Below are 19 crystals that contain aluminium. Their Fermi velocities were calculated with PBEsol. The program was FLEUR. The crystal structures were relaxed beforehand with PBE. The mean atomic mass comes from the formula alone. No calculation was needed for it.

\begin{tabular}{lrrr}
\hline
crystal & structure & mean Fermi velocity (×10⁵ m/s) & mean atomic mass (u) \\
\hline
AlNiAgRu & F-43m & 2.504 & 73.7 \\
AlCoPt & P3m1 & 2.824 & 93.7 \\
TiAlNi2 & Heusler & 3.047 & 48.1 \\
Al2FeCo & Heusler & 3.053 & 42.2 \\
Ti2AlGa & Pmmm & 3.254 & 48.1 \\
TaAl3 & I4/mmm & 3.410 & 65.5 \\
TiAl & P4/mmm & 3.689 & 37.4 \\
TiAl2Ag & P-6m2 & 3.705 & 52.4 \\
NbAlMo2 & Heusler & 4.203 & 77.9 \\
AlCo & WC type & 4.390 & 43.0 \\
BaAlGe & P-6m2 & 4.476 & 79.0 \\
AlAgTe2 & P-3m1 & 4.905 & 97.5 \\
TaAlSiC & R3m & 6.292 & 62.0 \\
Al3Ni & R-3m & 6.974 & 34.9 \\
Al2NiAg & P-6m2 & 7.161 & 55.1 \\
Al2Ni & Immm & 7.738 & 37.6 \\
AlAg & R-3m & 9.588 & 67.4 \\
AlInBi2 & Pmmm & 9.682 & 139.9 \\
AlGa & R-3m & 14.072 & 48.4 \\
\hline
\end{tabular}

AlGa has the highest Fermi velocity, with 14.072 ×10⁵ m/s. AlNiAgRu has the lowest, with 2.504 ×10⁵ m/s. In this table the Fermi velocity and the mean atomic mass show no clear relation. The Fermi velocity of AlAg is 9.588 ×10⁵ m/s, close to the 9.682 ×10⁵ m/s of AlInBi2. Yet the mean atomic mass of AlAg is 67.4 u, while that of AlInBi2 is 139.9 u.